Let us work through a set of 19 point defects in crystals that contain thorium. Their distance to the site's neighbours and change in volume per atom were calculated with UPET at the PET-MAD-S 1.6 level and are listed below.

| crystal | crystal structure | defect | mean distance to neighbours (Å) | change in volume (%) |
|---|---|---|---|---|
| ThTiB4 | Cmmm | 3.12% C | 1.8670 | −0.6 |
| ThAl4C4 | I4/m | Hg-doped, cell of 27 atoms | 2.2938 | 3.0 |
| ThCoSi3 | I4mm | As-doped, cell of 25 atoms | 2.3159 | 1.5 |
| ThPd2Si2 | I4/mmm | Ni-doped, cell of 25 atoms | 2.3819 | −1.1 |
| ThGa2 | P6/mmm | Si-doped, −0.75% biaxial strain in the (0001) plane, cell of 24 atoms | 2.4067 | −0.4 |
| ThAl2Au2 | P4/nmm | Cu-doped, cell of 30 atoms | 2.4774 | −0.8 |
| ThRhSi3 | I4mm | Zn-doped, cell of 25 atoms | 2.5411 | 0.4 |
| ThNi2Ge2 | I4/mmm | 25% Sb, +0.75% biaxial strain in the (001) plane | 2.5672 | 3.4 |
| ThRu2Ge2 | I4/mmm | Sn-doped, cell of 25 atoms | 2.6119 | 1.8 |
| ThAlRh | P-62m | Co-doped, cell of 27 atoms | 2.7115 | −0.8 |
| ThPdSn | half-Heusler | Zr-doped, cell of 24 atoms | 2.8152 | −2.2 |
| ThGeSe | I4/mmm | Ga-doped, cell of 30 atoms | 2.9910 | 0.2 |
| Th4AsP3 | Im-3m | Ge-doped, cell of 32 atoms | 3.1118 | 0.3 |
| ThSi2 | I4_1/amd | 10% La | 3.1768 | 0.4 |
| ThBiSe | P4/nmm | Y-doped, cell of 24 atoms | 3.2473 | −0.1 |
| ThSb2 | Cmme | Sn-doped, +1.5% biaxial strain in the (110) plane, cell of 24 atoms | 3.2973 | 0.2 |
| Th2Sn3Bi3 | R-3m | Al-doped, cell of 32 atoms | 3.3473 | −0.1 |
| ThBi | Imma | Ge-doped, cell of 32 atoms | 3.4406 | −1.0 |
| ThGeTe | I4/mmm | Cl-doped, cell of 30 atoms | 3.4819 | −1.0 |

The change in volume per atom and the distance to the site's neighbours do not seem to follow each other here in any clear way. If we sort by change in volume per atom, ThNi2Ge2 with 25% Sb comes out on top with 3.4 % and Zr-doped ThPdSn ends up last with −2.2 %.